The following table gives calculated values of minimum direct gap and formation energy for 9 crystals of three elements. All calculations used PBEsol and were run in VASP 6.6.1.

```
crystal           minimum direct gap (eV)  formation energy (eV/atom)
ZnSn2O5 (Cmcm)                      1.110                      -1.631
Cs2SnAs2 (Ibam)                     1.181                      -0.450
Al6As5P (Pm)                        1.306                      -0.454
Ga4AsP3 (P-4m2)                     1.365                      -0.374
Cs2TiCl6 (Fm-3m)                    2.255                      -1.920
Ba3TiO5 (I4/mcm)                    2.633                      -2.971
NaNbO3 (R3c)                        2.668                      -2.609
Si2Bi2O7 (Fd-3m)                    3.375                      -1.988
Y2Ge2O7 (Fd-3m)                     3.534                      -2.764
```

The highest formation energy in the table belongs to Ga4AsP3, with -0.374 eV/atom. The lowest belongs to Ba3TiO5, with -2.971 eV/atom. As a rule, though not without exception, a crystal with a higher formation energy has a smaller minimum direct gap. The trend does not hold for every pair. Ga4AsP3 has the higher formation energy (-0.374 eV/atom against -1.631 eV/atom), yet its minimum direct gap is larger than that of ZnSn2O5 (1.365 eV against 1.110 eV). For the 3 entries that contain arsenic, the formation energy averages -0.426 eV/atom. For all other entries it averages -2.314 eV/atom.